This table gives density and volume per atom for 11 crystals of four elements. They were computed in MACE at the MACE-MPA-0 level.

| crystal | structure | density (g/cm³) | volume per atom (Å³) |
|---|---|---|---|
| La3Al2CoO9 | P4/mmm | 6.62 | 11.26 |
| Hf2CoPt3Si4 | P-4m2 | 12.21 | 15.14 |
| NbRuPb2O6 | P4/mmm | 8.65 | 13.53 |
| Ir2RuWO8 | Pmmm | 9.71 | 11.36 |
| ZrHfTi2N4 | I4/mmm | 7.99 | 10.95 |
| TaCoRuMo | Pmmm | 12.45 | 14.57 |
| TaNb2AlW4 | P4/mmm | 14.04 | 16.70 |
| GaInSbP | P222_1 | 4.99 | 28.04 |
| Si2Ge3SnN8 | C2 | 5.11 | 11.72 |
| AlIrBi2O6 | P4/mmm | 10.29 | 11.83 |
| ZrTaW4N6 | P3m1 | 14.33 | 10.54 |

At 14.33 g/cm³, the density of ZrTaW4N6 is the highest in the table. The lowest is that of GaInSbP, at 4.99 g/cm³. The density and the volume per atom show no clear relation in this table. All densities here are computed as mean atomic mass over volume per atom. Mass is taken in u, volume in Å³, and the result is multiplied by 1.6605 to give g/cm³. Splitting the table gives a mean density of 13.61 g/cm³ for the 3 crystals that contain tantalum and 8.20 g/cm³ for all others.